The following table gives shortest interatomic distance and minimum direct gap for 6 crystals that contain vanadium. These are calculated values, obtained with the unnamed code at the PBEsol level.

\begin{tabular}{lrrr}
\hline
crystal & structure & shortest distance (Å) & minimum direct gap (eV) \\
\hline
BiVO4 & I4\_1/a & 1.724 & 2.2 \\
Li3VS4 & P-43m & 2.142 & 2.2 \\
V2O5 & Pmmn & 1.579 & 2.1 \\
V2O5 & P2\_1/m & 1.564 & 1.8 \\
VZn2N3 & Cmc2\_1 & 1.768 & 1.4 \\
RbVN2 & I-42d & 1.788 & 0.8 \\
\hline
\end{tabular}

In this table there is no clear relationship between minimum direct gap and shortest interatomic distance.